**Computed net spin moment per atom and mean nearest-neighbour distance of crystals that contain niobium**

Each row of the table is one of 10 crystals that contain niobium. The columns hold net spin moment per atom and mean nearest-neighbour distance, and these were computed in VASP with PBEsol.

| crystal | net moment per atom (μB) | mean nearest-neighbour distance (Å) |
|---|---|---|
| NbMnSi2 (P2_1) | 0.262 | 2.38 |
| ZrTi2NbO8 (I-4m2) | 0.061 | 1.85 |
| TaNbIr4Mo2Si4 (Pm) | 0.073 | 2.44 |
| NbMn (Cmmm) | 0.271 | 2.55 |
| HfNb2VO8 (Pmmm) | 0.203 | 2.01 |
| NbFeO4 (I-4m2) | 0.000 | 1.96 |
| TiNbAl3Co3 (P-4m2) | 0.258 | 2.61 |
| Ti2Nb2CoRu3 (Fmmm) | 0.240 | 2.66 |
| NbMnSi (P-62m) | 0.206 | 2.44 |
| HfTi2NbO8 (C2/m) | 0.055 | 1.99 |

On the whole, a larger net spin moment per atom goes with a larger mean nearest-neighbour distance in this table. A few crystals may not follow this. NbMnSi2 and Ti2Nb2CoRu3 go against this tendency. NbMnSi2 has the larger net spin moment per atom of the two (0.262 μB and 0.240 μB), but its mean nearest-neighbour distance of 2.38 Å is smaller than that of Ti2Nb2CoRu3, which is 2.66 Å.